## Calculated band gaps for crystals of space group C2 that contain oxygen

This table holds the band gaps of 9 crystals of space group C2 that contain oxygen, calculated with r2SCAN in VASP 6.6.1. I did not relax the structures with the method used for these numbers. They were relaxed with LDA first. Unlike the other columns, the mean atomic mass follows directly from the formula.

| crystal | mean atomic mass (u) | band gap (eV) |
|---|---|---|
| V2CdCuO7 | 35.4 | 0.63 |
| ZrHf2Si2SnO12 | 45.3 | 4.49 |
| SiGeO4 | 27.5 | 4.99 |
| LaYTa2O8 | 59.8 | 4.61 |
| MgV2CdO7 | 31.9 | 3.05 |
| Li2S3N2O3 | 18.6 | 0.51 |
| Si3GeO8 | 23.7 | 5.70 |
| V2ZnCdO7 | 35.6 | 2.77 |
| V2CdHgO7 | 47.9 | 2.38 |

Set side by side, the band gaps and mean atomic masses of these crystals show no clear pattern.

These calculations do not tell me whether all of these crystals can be made. Some of them exist only on paper.